Density of states near the Fermi level, Fermi velocity, mean nearest-neighbour distance and formation energy of crystals of space group Pmm2

The table below lists the density of states near the Fermi level, Fermi velocity, mean nearest-neighbour distance and formation energy of 12 crystals of space group Pmm2, all calculated with PBE in VASP 6.6.1.

\begin{tabular}{lrrrr}
\hline
crystal & DOS within 0.2 eV of the Fermi level (states/eV per atom) & mean Fermi velocity (×10⁵ m/s) & mean nearest-neighbour distance (Å) & formation energy (eV/atom) \\
\hline
YHf2V & 1.11 & 2.2 & 3.030 & 0.308 \\
Co2NiRu & 1.23 & 2.3 & 2.526 & 0.107 \\
VCrN2 & 0.52 & 2.4 & 2.040 & -0.848 \\
CoAg3 & 1.03 & 2.5 & 2.783 & 0.319 \\
YHfNbAl & 1.23 & 2.7 & 3.004 & 0.001 \\
CoNiPd2 & 1.12 & 2.8 & 2.542 & 0.038 \\
ZnSiSbP & 0.16 & 3.1 & 2.419 & -0.040 \\
Ta2SiC & 0.57 & 3.1 & 2.365 & -0.175 \\
VWSi2 & 0.65 & 3.6 & 2.515 & -0.185 \\
TiNbCu2 & 0.74 & 3.8 & 2.702 & 0.144 \\
CuIrMo2 & 0.71 & 3.8 & 2.706 & -0.054 \\
SiPb2C & 0.33 & 8.0 & 2.249 & 0.461 \\
\hline
\end{tabular}

- As a rule, though with exceptions, the density of states near the Fermi level is higher where the mean nearest-neighbour distance is larger.
- CoAg3 and Co2NiRu go against this. CoAg3 has the larger mean nearest-neighbour distance of the two (2.783 Å against 2.526 Å), yet its density of states near the Fermi level is lower: 1.03 states/eV per atom against 1.23 states/eV per atom.
- The mean nearest-neighbour distance hardly differs between CoNiPd2 (2.542 Å) and VWSi2 (2.515 Å), yet the density of states near the Fermi level does: 1.12 states/eV per atom against 0.65 states/eV per atom.